# Computed change in volume per atom, distance to the site's neighbours and substitution energy for point defects in crystals that contain aluminium

For 14 point defects in crystals that contain aluminium I computed the change in volume per atom, distance to the site's neighbours and substitution energy with PBEsol. The calculations were carried out in GPAW, and the table summarizes the results.

```
crystal,crystal structure,defect,change in volume (%),mean distance to neighbours (Å),substitution energy (eV)
Al2InAsP2,P3m1,"Se-doped, cell of 24 atoms",0.936,2.6308,0.40
HfAl2,P6_3/mmc,"Zr-doped, cell of 36 atoms",0.168,3.1110,-0.29
TaAlOs2,Heusler,"Ga-doped, cell of 32 atoms",0.078,2.6838,0.84
AlMoB,Cmcm,"Sn-doped, cell of 30 atoms",1.744,2.4711,1.72
Ti2Al9W,P4/mmm,"Zr-doped, cell of 24 atoms",1.643,2.8497,-0.35
AlN,zinc blende,"Cd-doped, cell of 54 atoms",1.543,2.1422,5.77
Al3Pt2,P-3m1,"Ga-doped, cell of 45 atoms",0.098,2.5890,0.60
Al2CoO4,spinel,"Au-doped, cell of 28 atoms",3.251,2.1375,3.18
Al,hcp,"Mg-doped, cell of 48 atoms",0.587,2.8885,0.17
TiTa3Al2C2,P3m1,"Ge-doped, cell of 32 atoms",3.616,2.3703,5.21
GaAlAs2,P3m1,"Sn-doped, cell of 36 atoms",1.712,2.6545,1.17
AlCuTe2,I-42d,"Mg-doped, cell of 32 atoms",0.701,2.7457,-0.25
AlGaInAs3,Pm,"Pb-doped, cell of 24 atoms",3.634,2.7338,1.61
AlP,Imm2,"S-doped, −1% biaxial strain in the (110) plane, cell of 32 atoms",-0.142,2.4278,0.08
```

In this set, the distance to the site's neighbours is largest for Zr-doped HfAl2 and smallest for Au-doped Al2CoO4, at 3.1110 Å and 2.1375 Å respectively. Crystals with a larger distance to the site's neighbours tend to have a lower substitution energy, although the trend is not strict.

The trend breaks down for Pb-doped AlGaInAs3 relative to S-doped AlP. Its distance to the site's neighbours is larger, at 2.7338 Å against 2.4278 Å, but its substitution energy is higher, at 1.61 eV against 0.08 eV. Although the distance to the site's neighbours is almost equal for Cd-doped AlN (2.1422 Å) and Au-doped Al2CoO4 (2.1375 Å), the substitution energy is 5.77 eV for the former and 3.18 eV for the latter.